## Calculated lattice parameter a, shear modulus and band gap of crystals of space group Fm-3m that contain barium

For 9 crystals of space group Fm-3m that contain barium, the lattice parameter a, shear modulus and band gap come from calculations with PBEsol in VASP 6.6.1. The table collects them.

```
crystal     a (Å)  shear modulus (GPa)  band gap (eV)
BaCaTi2O6   7.839                114.9          1.784
BaCaHf2O6   8.222                105.9          3.562
BaCaZr2O6   8.296                 94.2          3.189
Ba2NiMoO6   8.009                 74.8          0.722
Ba2NaClO6   8.036                 54.3          0.879
Ba2LaTaO6   8.660                 48.8          3.450
Ba6GeO8    10.576                 39.1          0.873
Ba2MnTeO6   8.167                 38.1          0.000
KBa3        9.940                  2.6          0.000
```

In general, a higher shear modulus goes with a larger band gap. BaCaTi2O6 and Ba2LaTaO6 go against this. BaCaTi2O6 has a higher shear modulus (114.9 GPa against 48.8 GPa), yet its band gap is smaller (1.784 eV against 3.450 eV). Of the crystals in the table, 3 contain calcium. They average 105.0 GPa in shear modulus. The remaining crystals average 42.9 GPa.